### Table of mean nearest-neighbour distance, formation energy and density for crystals that contain titanium

The table below covers 16 crystals that contain titanium. Its columns give the mean nearest-neighbour distance, formation energy and density. None of these values was measured. They come from r2SCAN calculations in GPAW. The column for mean atomic mass needs no calculation. The formula gives it directly.

```
crystal       structure  mean nearest-neighbour distance (Å)  formation energy (eV/atom)  mean atomic mass (u)  density (g/cm³)
SrTiAl2O6           R32                               1.9075                       -3.04                    29            4.670
HfTiPb2O6          P4mm                               2.0440                       -2.64                    74            9.013
Ti2NbCN2           Amm2                               2.1367                       -1.46                    38            6.246
TiB2             P6/mmm                               1.9572                       -1.11                    23            4.509
TiTaC2             P2/m                               2.1763                       -0.95                    63            9.834
Hf3Ti3C4           P3m1                               2.1654                       -0.82                    73            8.671
Ti3V3Al2C4        P-3m1                               2.1710                       -0.78                    33            4.695
ZrTi3Si8           Amm2                               2.5053                       -0.56                    38            4.270
TiAlMoC           P-3m1                               2.2727                       -0.54                    46            5.625
ZrTiTa4Si12          P2                               2.5668                       -0.48                    67            7.521
HfTiSi2            Cmmm                               2.6351                       -0.46                    71            7.309
Ti4NbW2MoSi8       Amm2                               2.5853                       -0.33                    61            6.808
Ti3Pb          P6_3/mmc                               2.9116                       -0.14                    88            7.927
TiNbCo4            R-3m                               2.4472                       -0.08                    63            8.542
TiW                  R3                               2.5903                        0.07                   116           11.793
Zr2Ti3Nb          P-6m2                               2.8046                        0.11                    70            6.074
```

The formation energy spans a range from -3.04 eV/atom for SrTiAl2O6 to 0.11 eV/atom for Zr2Ti3Nb. Crystals with a larger mean nearest-neighbour distance tend to have a higher formation energy as well. HfTiSi2 and TiNbCo4 break the pattern. HfTiSi2 has the larger mean nearest-neighbour distance, at 2.6351 Å against 2.4472 Å. Its formation energy, -0.46 eV/atom, is lower than the -0.08 eV/atom of TiNbCo4.